**Table: volume per atom and density for crystals that contain cobalt**

We calculate volume per atom and density for 15 crystals that contain cobalt with r2SCAN, using VASP 6.6.1, and list them below. The atomic mass column needs no calculation. Each value derives from the formula.

```
crystal,structure,volume per atom (Å³),density (g/cm³),mean atomic mass (u)
NbCo2,P6_3/mmc,12.4,9.43,70
CoSn,NiAs type,16.7,8.82,89
Al8CoNi4Ag,P2/m,13.5,5.44,44
Co2NiPd2Si10,Immm,13.8,5.37,45
Co4B3,C2/c,8.1,7.87,38
Fe4Co2SiGe,Pmn2_1,11.2,8.22,55
LiCo2Ge,Heusler,10.6,7.71,49
TiV3Co8,P-4m2,12.0,7.77,56
Mn3GaCo4,P4/mmm,11.4,8.53,59
Co3NiSi3Ge,R3,11.0,7.40,49
ZnCr4CoO8,F-43m,10.4,5.25,33
CoCu4,R-3m,11.4,9.14,63
CoNi6Pt,Pmm2,11.2,11.19,76
Al8Co,I4/mmm,14.8,3.43,31
Zr2HfCo6Si6,C2/m,13.2,7.40,59
```

The table shows no consistent connection between mean atomic mass and volume per atom. Of all entries, CoSn has the largest volume per atom, 16.7 Å³, and Co4B3 the smallest, 8.1 Å³.